Each of the 8 crystals of space group Fmm2 that contain arsenic in the table has been treated with PBE in SIESTA 5.4.2, and the lattice parameter b and lattice parameter a given there are the results of these calculations. Not all of these crystals need exist outside of calculation. Results of this kind leave open whether they can be made.

| crystal | b (Å) | a (Å) |
|---|---|---|
| Cu3AsP2Cl2 | 8.17 | 6.617 |
| Al3GaAs2N2 | 7.31 | 7.096 |
| Ga2In2AsN3 | 7.35 | 7.165 |
| AlGa3As2N2 | 7.34 | 7.246 |
| CuPd5As2P2 | 8.52 | 7.753 |
| Ga4In4SbAs5P2 | 8.46 | 8.457 |
| Al3GaSb2As2 | 8.50 | 8.492 |
| Ga4In4Sb5AsP2 | 8.81 | 8.748 |

At the upper end of the lattice parameter a values stands Ga4In4Sb5AsP2 with 8.748 Å. The lower end is held by Cu3AsP2Cl2, with 6.617 Å. Crystals with a larger lattice parameter b tend to have a larger lattice parameter a as well. Counter to this trend, the lattice parameter b of Cu3AsP2Cl2 (8.17 Å) is larger than that of AlGa3As2N2 (7.34 Å), and yet the lattice parameter a of Cu3AsP2Cl2 (6.617 Å) is smaller than that of AlGa3As2N2 (7.246 Å). Taken together, the 3 crystals that contain antimony reach a mean lattice parameter a of 8.566 Å. For the remaining crystals the mean is 7.175 Å.